## A table of crystals of space group P4/mmm that contain hydrogen with their effective electron mass and lattice parameter a

The table below listed the effective electron mass and lattice parameter a of 9 crystals of space group P4/mmm that contain hydrogen, all calculated with PBE+D3 in CP2K.

```json
[
  {"crystal": "K4HF3", "electron mass (mₑ)": 0.7, "a (Å)": 3.8304},
  {"crystal": "Li5PH2", "electron mass (mₑ)": 0.5, "a (Å)": 3.9300},
  {"crystal": "Na3HI2", "electron mass (mₑ)": 0.4, "a (Å)": 4.3624},
  {"crystal": "Na5PH2", "electron mass (mₑ)": 0.4, "a (Å)": 4.6492},
  {"crystal": "K3HI2", "electron mass (mₑ)": 0.4, "a (Å)": 4.8236},
  {"crystal": "K4HI3", "electron mass (mₑ)": 1.0, "a (Å)": 4.9230},
  {"crystal": "Rb3HI2", "electron mass (mₑ)": 0.5, "a (Å)": 5.0804},
  {"crystal": "Cs3HI2", "electron mass (mₑ)": 0.5, "a (Å)": 5.3747},
  {"crystal": "Rb5PH2", "electron mass (mₑ)": 0.4, "a (Å)": 5.6529}
]
```

Sorting the crystals by lattice parameter a left their effective electron mass values in no recognisable order. Reading down the column, we found the largest lattice parameter a for Rb5PH2 (5.6529 Å) and the smallest lattice parameter a for K4HF3 (3.8304 Å). Along the series Na3HI2 4.3624 Å, K3HI2 4.8236 Å, Rb3HI2 5.0804 Å, Cs3HI2 5.3747 Å, where one element moved down its group, the lattice parameter a grew steadily.